The table lists the band gap, surface energy and ionisation energy of 11 films that contain oxygen, calculated with r2SCAN in the unnamed code.

```
crystal          crystal structure    film  band gap (eV)  surface energy (J/m²)  ionisation energy (eV)
ScTaO4(010)                   C2/c  10.8 Å          4.157                  1.192                    6.82
K2O(110)              antifluorite   4.5 Å          1.210                  0.329                    2.27
Sr2HfSiO6(110)               Fm-3m  10.9 Å          1.753                  2.588                    5.30
CaSb2O6(11-20)               P-31m  10.6 Å          2.509                  1.481                    7.49
ZnAlInO4(11-20)                R3m   6.6 Å          2.369                  1.273                    6.45
Nb2O5(010)                    Pmmn   6.4 Å          2.354                  0.821                    6.09
MgO(11-20)                wurtzite   9.9 Å          3.791                  1.553                    5.87
PbSO3(010)                  P2_1/m   5.3 Å          3.787                  0.345                    6.39
LaTaO4(010)                   P2/c  17.0 Å          4.401                  0.706                    7.03
SnSiO4(010)                   Cmmm   6.5 Å          2.368                  1.216                    7.84
ZnCdO2(11-20)                 P3m1  13.5 Å          0.864                  0.788                    5.69
```

Sr2HfSiO6(110) has the highest surface energy in the set, 2.588 J/m², while K2O(110) has the lowest surface energy, 0.329 J/m². In this set, the surface energy does not follow the ionisation energy in any clear way. Although ZnAlInO4(11-20) and PbSO3(010) are close in ionisation energy (6.45 eV against 6.39 eV), their surface energies are 1.273 J/m² and 0.345 J/m².